# Calculated band gaps for crystals of three elements

This table holds band gaps for 12 crystals of three elements. The values come from mBJ calculations run in VASP 6.6.1. Before these calculations, the structures were relaxed with PBEsol. The mean atomic mass needs no calculation, since the formula already fixes it.

```
crystal,structure,mean atomic mass (u),band gap (eV)
ZnBe3O4,Amm2,20,5.3
Al3Si6N11,P4bm,20,2.5
NbBC2,P6_3mc,32,0.0
TiZnO3,R-3c,32,3.2
MgSnO3,I4/mcm,38,3.3
Zr3GeO8,P-4m2,40,2.5
LaAlO3,R-3c,43,4.5
HfTiO4,Cm,48,4.0
HfVO4,Cm,49,2.0
Tl2SnF6,P-3m1,71,5.1
Rb2PtC2,P-3m1,78,1.6
RbAuO2,Cmcm,79,2.8
```

No crystal here exceeds the band gap of ZnBe3O4, which is 5.3 eV, and none falls below that of NbBC2, which is 0.0 eV. For these crystals, the band gap and the mean atomic mass show no evident connection.